Crystals of four elements and their calculated effective hole mass and band gap

Below, effective hole mass and band gap for 6 crystals of four elements. All of it was calculated in GPAW 26.7.0 at the RPBE+D3 level. The atoms sit where a prior PBEsol relaxation put them.

<table>
<tr><th>crystal</th><th>hole mass (mₑ)</th><th>band gap (eV)</th></tr>
<tr><td>Mg2SiGeO6 (Cc)</td><td>2.4</td><td>3.6</td></tr>
<tr><td>CaCu2SiTe4 (I-42m)</td><td>0.5</td><td>0.9</td></tr>
<tr><td>MgZn2CdO4 (Amm2)</td><td>0.6</td><td>0.9</td></tr>
<tr><td>AlBAsN (R3m)</td><td>0.3</td><td>0.3</td></tr>
<tr><td>Si2GeSnO8 (Cmm2)</td><td>1.4</td><td>2.5</td></tr>
<tr><td>Al4SbAsP2 (I-4)</td><td>0.4</td><td>1.3</td></tr>
</table>

Mg2SiGeO6 has the largest effective hole mass in the table, 2.4 mₑ, while AlBAsN has the smallest, 0.3 mₑ. Sort by band gap and the effective hole mass mostly climbs along, though a few crystals step out of line. Compare Al4SbAsP2 and MgZn2CdO4. The band gap of Al4SbAsP2 is larger (1.3 eV against 0.9 eV), but its effective hole mass is smaller (0.4 mₑ against 0.6 mₑ). Split the table: the 3 crystals that contain oxygen average 1.5 mₑ in effective hole mass, the remaining ones 0.4 mₑ.